### Computed volume per atom and density for crystals that contain scandium

The table below collects the volume per atom and density for 8 crystals that contain scandium, computed with PBEsol in VASP. Keep in mind that the mean atomic mass is not an output of the calculations, because the formula fixes it.

```
crystal   structure  volume per atom (Å³)  mean atomic mass (u)  density (g/cm³)
ScAlH6        Fm-3m                 12.02                  9.75            1.347
ScZr        WC type                 22.87                 68.09            4.944
NaScTe2      P4/mmm                 26.46                 80.79            5.070
NaScTe2          P1                 26.42                 80.79            5.078
Sc2In      P6_3/mmc                 22.35                 68.24            5.070
La2ScAs3      P-3m1                 25.48                 91.26            5.947
NaScSe2      P4/mmm                 21.23                 56.47            4.417
NaScTe2      P4/nmm                 27.98                 80.79            4.794
```

- Most of the time, the crystal with the higher mean atomic mass is also the one with the larger volume per atom.
- One exception is La2ScAs3 against NaScTe2 (P4/mmm): La2ScAs3 has the higher mean atomic mass (91.26 u against 80.79 u), yet its volume per atom is smaller, 25.48 Å³ against 26.46 Å³.
- If we take just the 3 crystals that contain tellurium, their volume per atom averages 26.95 Å³, against 20.79 Å³ for the other crystals.
- Of all the crystals here, NaScTe2 (P4/nmm) gives the largest volume per atom, 27.98 Å³, and ScAlH6 the smallest volume per atom, 12.02 Å³.